## Calculated net spin moments per atom for a set of crystals that contain oxygen

Using AM05 within SIESTA, we calculated the net spin moments per atom of 18 crystals that contain oxygen. The results are collected in the table. The crystal structures entering these calculations had been optimized with PBEsol. The mean atomic mass is fixed by the chemical formula and therefore does not depend on the calculations.

| crystal | net moment per atom (μB) | mean atomic mass (u) |
|---|---|---|
| Li2FeCoO4 (P2/m) | 0.57 | 24.08 |
| VAlO3 (R32) | 0.40 | 25.18 |
| MgTi4CoO8 (F-43m) | 0.08 | 28.76 |
| V3O4 (Fd-3m) | 0.60 | 30.97 |
| Fe3O4 (Fd-3m) | 1.20 | 33.08 |
| LaAl2FeO6 (Fm-3m) | 0.49 | 34.47 |
| NbCrO4 (Pmn2_1) | 0.49 | 34.82 |
| ZrMnO3 (R-3) | 0.00 | 38.83 |
| MnCrCdO4 (C2/c) | 0.00 | 40.48 |
| BaMnO3 (P6_3/mmc) | 0.59 | 48.05 |
| ZrHfMo2O8 (C222) | 0.29 | 49.13 |
| TaCrO4 (Pmn2_1) | 0.50 | 49.49 |
| BaCuO3 (P6_3/mmc) | 0.00 | 49.77 |
| Sr2HfMnO6 (P4/mmm) | 0.30 | 50.47 |
| Sr2HfMnO6 (I4/m) | 0.30 | 50.47 |
| Ta2FeO6 (P4_2/mnm) | 0.44 | 57.08 |
| Ba2Mn2Se2OF2 (I4/mmm) | 1.07 | 66.27 |
| TaFeSe2O2 (P2/m) | 0.00 | 71.12 |

The net spin moment per atom and the mean atomic mass do not appear to be correlated in any systematic way for these crystals.